### Table of calculated electron affinity, minimum direct gap and ionisation energy: films that contain oxygen

Listed below are 13 films that contain oxygen together with their electron affinity, minimum direct gap and ionisation energy. Each value comes from a calculation with PBE in VASP.

```
crystal	crystal structure	film	electron affinity (eV)	minimum direct gap (eV)	ionisation energy (eV)
Cs2O(11-20)	R-3m	4.3 Å	1.350	0.7	2.1
CaPbO2(100)	Pmma	4.9 Å	1.579	2.1	3.7
Al2O3(0001)	R-3c	4.4 Å	2.216	3.3	5.5
NaNbO3(10-11)	R-3	8.9 Å	2.611	4.0	6.4
LiNbO2(11-20)	P6_3/mmc	7.3 Å	2.675	0.4	3.1
Sc2Si2O7(110)	C2/m	15.4 Å	3.204	4.0	7.1
KSbO3(11-20)	R-3	8.2 Å	4.063	2.1	6.2
CsLiTeO4(100)	I-4	15.1 Å	4.159	2.6	6.7
CO2(100)	P4_12_12	8.2 Å	4.304	5.1	9.4
ZnAlInO4(11-20)	R3m	4.9 Å	4.479	1.3	5.7
HfTiO4(010)	P2/c	11.2 Å	4.484	3.3	7.7
Sn3S2O4(100)	–	7 Å, S at the surface	5.806	0.3	6.1
SnSiO4(110)	C222_1	10.5 Å	5.864	2.6	8.3
```

In most cases, a larger minimum direct gap goes together with a higher ionisation energy. Compare NaNbO3(10-11) and SnSiO4(110): the minimum direct gap is larger for NaNbO3(10-11) (4.0 eV as opposed to 2.6 eV), yet the ionisation energy of NaNbO3(10-11) is lower, at 6.4 eV against 8.3 eV. Of the crystals in the table, CO2(100) has the highest ionisation energy, at 9.4 eV, and Cs2O(11-20) has the lowest, at 2.1 eV.